Calculated band gaps of crystals that contain tellurium

This section turns to 8 crystals that contain tellurium, whose band gaps were computed with HSE06@PBE as implemented in GPAW 26.7.0 and are listed in the table that follows. The geometries were not relaxed anew here, but taken from an earlier relaxation with PBE. The mean atomic mass requires no calculation, since it is fixed by the chemical formula alone.

| crystal | mean atomic mass (u) | band gap (eV) |
|---|---|---|
| Be2TeSe (P-4m2) | 56.15 | 2.6 |
| Zn4TeSe2S (Aem2) | 72.39 | 2.0 |
| Zn4TeSe2S (Pm) | 72.39 | 1.5 |
| K2TeBr6 (Fm-3m) | 76.14 | 2.6 |
| Zn2TeSe (R3m) | 84.33 | 1.3 |
| MgCdTe2 (I-42d) | 97.98 | 2.2 |
| InGe2SbTe5 (Cm) | 113.32 | 0.5 |
| Ga2Tl2Te3Se (Fmm2) | 126.25 | 0.9 |

Looking across the table, the mean atomic mass is mostly lower where the band gap is larger, even if this does not hold for every pair of crystals. The comparison between MgCdTe2 and Zn4TeSe2S (Pm) does not fit this picture. The band gap of MgCdTe2 is 2.2 eV, larger than the 1.5 eV of Zn4TeSe2S (Pm), but the mean atomic mass of MgCdTe2 is higher, at 97.98 u compared with 72.39 u.